**Results for crystals that contain antimony: elastic constant C33, Young's modulus, elastic constant C12 and density**

The following table gives 9 crystals that contain antimony together with their elastic constant C33, Young's modulus, elastic constant C12 and density, as obtained from CHGNet 0.3.0 calculations run in the chgnet package.

\begin{tabular}{lrrrrr}
\hline
crystal & structure & C33 (GPa) & Young's modulus (GPa) & C12 (GPa) & density (g/cm³) \\
\hline
FeSbO3 & R3c & 87 & 62.4 & 78.68 & 5.809 \\
Li2NbSbO6 & R-3 & 199 & 178.5 & 73.67 & 4.908 \\
GaAlSb2 & P-4m2 & 45 & 16.2 & 38.67 & 4.736 \\
Hf2AgSbO6 & R3 & 114 & 79.2 & 77.83 & 7.439 \\
KSbO3 & R-3 & 89 & 72.8 & 61.15 & 4.313 \\
Fe3SbO7 & R3m & 87 & 64.0 & 76.57 & 4.525 \\
InAg2SbO5 & P4mm & 101 & 51.7 & 86.10 & 6.521 \\
FeSbO4 & I4\_1md & 282 & 151.3 & 14.61 & 5.803 \\
AlSb & wurtzite & 75 & 22.7 & 37.54 & 4.121 \\
\hline
\end{tabular}

The Young's modulus is highest for Li2NbSbO6 (178.5 GPa) and lowest for GaAlSb2 (16.2 GPa). As a rule, though not without exceptions, the crystals whose Young's modulus is higher also have a higher elastic constant C33. Not every pair follows this pattern. Compare Fe3SbO7 and InAg2SbO5: Fe3SbO7 has the higher Young's modulus, 64.0 GPa to 51.7 GPa, and still its elastic constant C33, 87 GPa, is lower than the 101 GPa of InAg2SbO5.